For 11 crystals that contain gallium, we calculated the minimum direct gaps. The calculations used optB88-vdW and were carried out in SIESTA. The atomic positions and cells come from an earlier relaxation with PBE. The mean atomic mass is not a computed result. It follows directly from each formula.

| crystal | mean atomic mass (u) | minimum direct gap (eV) |
|---|---|---|
| Ga3InP4 (R3m) | 55.99 | 0.87 |
| BaGa2As2 (P2_1/c) | 85.32 | 1.29 |
| NaGaSe2 (I4/mcm) | 62.66 | 1.69 |
| GaN (wurtzite) | 41.87 | 1.74 |
| Ga3InO6 (R3) | 42.00 | 1.89 |
| ZnAlGaO4 (R3m) | 32.30 | 1.91 |
| ScAlGa2N4 (R3m) | 33.43 | 1.95 |
| Al2GaP3 (Cc) | 36.10 | 2.02 |
| ScAlGaN3 (Imm2) | 30.61 | 2.07 |
| ScGaIn2O6 (R3) | 44.03 | 2.23 |
| ScAl2Ga3N6 (Cm) | 32.68 | 2.77 |

The minimum direct gap is largest for ScAl2Ga3N6 (2.77 eV) and smallest for Ga3InP4 (0.87 eV). Look down the table, and a pattern appears. A higher mean atomic mass generally goes with a smaller minimum direct gap. ScGaIn2O6 and ZnAlGaO4 break the pattern. The mean atomic mass of ScGaIn2O6, 44.03 u, is higher than the 32.30 u of ZnAlGaO4. Even so, its minimum direct gap is larger: 2.23 eV against 1.91 eV. On average, the minimum direct gap is 2.25 eV for the 4 crystals that contain scandium. For the rest, it is 1.63 eV.